**Volume per atom, formation energy and maximum atomic spin moment of crystals of space group C2/m**

The table lists volume per atom, formation energy and maximum atomic spin moment for 9 crystals of space group C2/m. All values were calculated with PBE+U in VASP.

```
crystal      volume per atom (Å³)  formation energy (eV/atom)  max. spin moment of an atom (μB)
V4Bi2O11                    12.34                       −2.23                              1.06
Ti4Cr2O11                   12.02                       −2.97                              3.09
V2ZnAg2F14                  13.68                       −2.41                              1.02
Cs2Ti3MnO9                  16.17                       −2.88                              3.09
Cs2Sc2Co2O7                 22.56                       −2.12                              2.96
Mn5Re2O12                   12.17                       −1.99                              4.54
KNaFeF5                     14.79                       −2.87                              4.41
Fe2CoAg3O6                  12.26                       −1.16                              4.27
LiV7O12                     10.62                       −2.37                              1.90
```

The volume per atom ranges from 10.62 Å³ for LiV7O12 to 22.56 Å³ for Cs2Sc2Co2O7. No consistent trend links the volume per atom to the maximum atomic spin moment across these crystals. Similar volume per atom does not imply similar maximum atomic spin moment, as shown by V4Bi2O11 (12.34 Å³, 1.06 μB) and Fe2CoAg3O6 (12.26 Å³, 4.27 μB).